The table lists the density, mean nearest-neighbour distance and formation energy of 10 crystals of space group C2 that contain selenium, calculated with PET-OMAD-S in UPET.

```
crystal	density (g/cm³)	mean nearest-neighbour distance (Å)	formation energy (eV/atom)
MgZn3Se2S2	4.257	2.37	-0.8791
Zn6TeSe3S2	5.141	2.38	-0.6620
Sc2GeTe2Se2	5.349	2.67	-0.9918
Cd6TeSe3S2	5.484	2.58	-0.5470
In2Cu2Se3S	5.598	2.37	-0.4280
CdHgSnSe2S2	5.710	2.49	-0.3625
Cd2TeSe	5.761	2.69	-0.4606
ZnCu4HgSi2Se8	5.852	2.36	-0.3226
AlIn3Hg2Se8	6.024	2.54	-0.4919
Hg6TeSe3S2	7.933	2.59	-0.1785
```

Of the crystals in the table, Hg6TeSe3S2 has the highest density at 7.933 g/cm³, and MgZn3Se2S2 has the lowest, at 4.257 g/cm³. Crystals with a higher formation energy tend to have a higher density as well. One counterexample is CdHgSnSe2S2, whose formation energy of −0.3625 eV/atom is higher than that of AlIn3Hg2Se8 (−0.4919 eV/atom), although its density, 5.710 g/cm³, is lower than the 6.024 g/cm³ of AlIn3Hg2Se8. On average, the density is 6.380 g/cm³ for the 4 crystals that contain mercury and 5.265 g/cm³ for the rest. The series Zn6TeSe3S2 5.141 g/cm³, Cd6TeSe3S2 5.484 g/cm³, Hg6TeSe3S2 7.933 g/cm³ differs only in one element, taken from successive rows of the same group. The density rises with each step.